The table below collects the lattice parameter a, band gap and bulk modulus of 6 crystals of space group Fm-3m that contain tin, all of which were calculated with LDA in GPAW.

| crystal | a (Å) | band gap (eV) | bulk modulus (GPa) |
|---|---|---|---|
| Sr2ZrSnO6 | 8.089 | 4.481 | 176.22 |
| Ba2ZrSnO6 | 8.215 | 4.433 | 172.79 |
| Sr2TiSnO6 | 7.873 | 3.258 | 186.15 |
| Ba2TiSnO6 | 8.025 | 3.126 | 180.50 |
| LaYSn6 | 9.281 | 0.000 | 69.51 |
| Sc6InSnB2 | 9.124 | 0.000 | 91.49 |

The largest lattice parameter a in the table is found for LaYSn6, namely 9.281 Å, and the smallest for Sr2TiSnO6, namely 7.873 Å. The ranking of these crystals by lattice parameter a is the exact reverse of their ranking by bulk modulus, with no exception.